## Crystals of space group R-3m: density of states near the Fermi level and mean nearest-neighbour distance

We calculated the density of states near the Fermi level and mean nearest-neighbour distance of 8 crystals of space group R-3m with r2SCAN, using the unnamed code. The results are listed below.

| crystal | DOS within 0.2 eV of the Fermi level (states/eV per atom) | mean nearest-neighbour distance (Å) |
|---|---|---|
| PtRh | 1.643 | 2.7356 |
| AlNi | 0.379 | 2.4861 |
| Zr4C3O | 0.323 | 2.2948 |
| Nb5Al2C3 | 0.289 | 2.3251 |
| AgSnBi | 0.268 | 2.8493 |
| AlPd | 0.265 | 2.6230 |
| AlPt | 0.248 | 2.6253 |
| BaCu4As2 | 0.228 | 2.5651 |

No clear trend links the density of states near the Fermi level to the mean nearest-neighbour distance across these crystals. The density of states near the Fermi level decreases at every step of the series AlNi 0.379 states/eV per atom, AlPd 0.265 states/eV per atom, AlPt 0.248 states/eV per atom, where only one element changes down a group. The density of states near the Fermi level ranges from 0.228 states/eV per atom for BaCu4As2 to 1.643 states/eV per atom for PtRh.